**Computed values: substitution energy, distance to the site's neighbours and change in volume per atom of point defects in crystals that contain selenium**

Below are 12 point defects in crystals that contain selenium. For each, the substitution energy, distance to the site's neighbours and change in volume per atom were calculated. The calculations used PET-MAD-S 1.6 in UPET.

```
crystal       crystal structure                      defect  substitution energy (eV)  mean distance to neighbours (Å)  change in volume (%)
InCuSe2                   I-42d  Sb-doped, cell of 32 atoms                     2.108                            2.781                 1.215
ZnCdTeSe                     Cm  Cu-doped, cell of 24 atoms                     1.198                            2.530                −1.267
Sn4Pb2Te3Se3               P2/m  Bi-doped, cell of 24 atoms                     0.791                            3.112                 0.124
ZnCu2GeSe4                I-42m  In-doped, cell of 32 atoms                     0.636                            2.625                 1.951
Cd3Hg3Se5S                 P3m1  Te-doped, cell of 36 atoms                     0.480                            2.798                 1.149
SnPbSeS                     R3m  Bi-doped, cell of 28 atoms                     0.428                            2.918                 1.153
NaMo3Se3                 P6_3/m  Li-doped, cell of 28 atoms                     0.418                            3.420                −0.182
Sn2Pb3SeS4                   Cm  Bi-doped, cell of 30 atoms                     0.415                            2.916                 1.690
Zn5Te3Se2                   R3m  Al-doped, cell of 30 atoms                     0.232                            2.622                 0.529
CuSe2                      Pnnm  Ag-doped, cell of 24 atoms                     0.207                            2.713                 2.406
Mg2Hg2SeS3                 Fmm2  Br-doped, cell of 32 atoms                    −0.191                            2.876                 1.653
Cu3SbSe4                  I-42m  Si-doped, cell of 32 atoms                    −1.109                            2.325                −2.537
```

For Ag-doped CuSe2, the change in volume per atom is 2.406 %. No other crystal here reaches that. At the other end stands Si-doped Cu3SbSe4, with −2.537 %. No clear trend links the change in volume per atom to the distance to the site's neighbours in these crystals. Each defect is neutral. Its energy assumes that atoms go to or come from the pure elements.